### Results for crystals that contain beryllium: density, formation energy and volume per atom

For 9 crystals that contain beryllium, density, formation energy and volume per atom were calculated with SevenNet-l3i5 in SevenNet. The table sums up what came out.

```
crystal       structure  density (g/cm³)  formation energy (eV/atom)  volume per atom (Å³)
Mn3BeSe4          P-43m            4.252                      -0.482                23.904
BeNi          CsCl type            6.362                      -0.497                 8.836
LaScBe2O5            Cc            4.556                      -3.074                11.414
BeHg2Te2Se        I-4m2            6.955                      -0.229                29.620
BePbS2             R-3m            6.266                      -0.353                18.573
MnBeSeS            Pmm2            3.630                      -0.668                20.014
MgBe3O4              Cm            2.914                      -2.593                 8.215
BeTe        zinc blende            4.984                      -0.391                22.756
MgBeO2             P3m1            2.814                      -2.511                 9.637
```

In most cases a larger volume per atom goes along with a higher formation energy. Compare Mn3BeSe4 with BePbS2: Mn3BeSe4 has the larger volume per atom, 23.904 Å³ against 18.573 Å³, and still its formation energy is lower, -0.482 eV/atom against -0.353 eV/atom.

The 3 crystals that contain selenium have a mean volume per atom of 24.513 Å³, against 13.239 Å³ for the rest. For volume per atom, the range runs from 8.215 Å³ for MgBe3O4 up to 29.620 Å³ for BeHg2Te2Se.